# Fermi velocity, lattice parameter a and density of states near the Fermi level of crystals with the fcc structure

Below are 18 crystals with the fcc structure. Their Fermi velocity, lattice parameter a and density of states near the Fermi level were calculated using revTPSS as implemented in VASP 6.6.1.

```
crystal  mean Fermi velocity (×10⁵ m/s)   a (Å)  DOS within 0.2 eV of the Fermi level (states/eV per atom)
Ba                                 2.46  6.2918                                                       1.70
Pd                                 2.96  3.8779                                                       2.08
Ni                                 3.12  3.4604                                                       1.46
Y                                  3.47  5.0247                                                       1.57
Ti                                 3.51  4.0758                                                       1.62
Lu                                 3.57  4.8155                                                       1.45
Co                                 4.01  3.4726                                                       1.08
Pt                                 4.29  3.9166                                                       1.76
La                                 4.54  5.1712                                                       1.78
W                                  4.84  4.0088                                                       1.26
Zr                                 4.95  4.4903                                                       1.44
Ta                                 5.70  4.1844                                                       1.19
Rh                                 6.16  3.7963                                                       1.29
Cu                                11.05  3.5513                                                       0.29
Au                                13.59  4.0852                                                       0.28
Ag                                14.22  4.0544                                                       0.26
Al                                14.83  4.0058                                                       0.39
Sn                                15.44  4.7092                                                       0.52
```

Ba has the largest lattice parameter a in the table (6.2918 Å), and Ni the smallest lattice parameter a (3.4604 Å). Across these crystals, the density of states near the Fermi level shows no clear trend with the lattice parameter a. The lattice parameter a hardly separates Ti (4.0758 Å) from Ag (4.0544 Å), yet their densities of states near the Fermi level are 1.62 states/eV per atom and 0.26 states/eV per atom.